# Crystals of the CdI2 type: calculated density of states near the Fermi level, lattice parameter c and mean nearest-neighbour distance

Here we present density of states near the Fermi level, lattice parameter c and mean nearest-neighbour distance for 10 crystals of the CdI2 type, all calculated with PBE in VASP.

| crystal | DOS within 0.2 eV of the Fermi level (states/eV per atom) | c (Å) | mean nearest-neighbour distance (Å) |
|---|---|---|---|
| Cu2Hg | 0.30 | 6.3560 | 2.61 |
| CoGe2 | 0.70 | 5.6091 | 2.42 |
| Ta2C | 0.24 | 4.9632 | 2.20 |
| Pd2Pt | 2.04 | 6.8469 | 2.78 |
| Ni2Pd | 1.69 | 6.2580 | 2.51 |
| NiGe2 | 0.39 | 5.5085 | 2.44 |
| Na2F | 0.16 | 5.9409 | 2.40 |
| Fe2Ni | 0.96 | 6.2724 | 2.52 |
| Ag2Au | 0.28 | 7.1596 | 2.92 |
| Al2Co | 0.60 | 6.1161 | 2.46 |

In this set, the lattice parameter c spans 4.9632 Å (Ta2C) to 7.1596 Å (Ag2Au). Crystals with a larger lattice parameter c tend to have a larger mean nearest-neighbour distance as well. An exception appears for Na2F and NiGe2, where Na2F has the larger lattice parameter c (5.9409 Å against 5.5085 Å) but a smaller mean nearest-neighbour distance (2.40 Å against 2.44 Å).